The table lists the formation energy and band gap of 10 crystals of space group C2/m that contain selenium, all calculated with PBEsol in GPAW.

<table>
<tr><th>crystal</th><th>formation energy (eV/atom)</th><th>band gap (eV)</th></tr>
<tr><td>TiTa2VSe8</td><td>−0.74</td><td>0.00</td></tr>
<tr><td>CdPb5Se6</td><td>−0.51</td><td>0.54</td></tr>
<tr><td>Pb5TeSe4</td><td>−0.49</td><td>0.22</td></tr>
<tr><td>Ga2HgSe2</td><td>−0.39</td><td>1.01</td></tr>
<tr><td>Pb7Te6Se</td><td>−0.38</td><td>0.51</td></tr>
<tr><td>Fe3Se4</td><td>−0.30</td><td>0.00</td></tr>
<tr><td>Ge6Te2Se3S</td><td>−0.18</td><td>0.00</td></tr>
<tr><td>Ge3Te2Se</td><td>−0.14</td><td>0.15</td></tr>
<tr><td>Ge4Te3Se</td><td>−0.13</td><td>0.21</td></tr>
<tr><td>SbTeSe</td><td>−0.12</td><td>0.26</td></tr>
</table>

For these crystals, the formation energy and the band gap appear unrelated.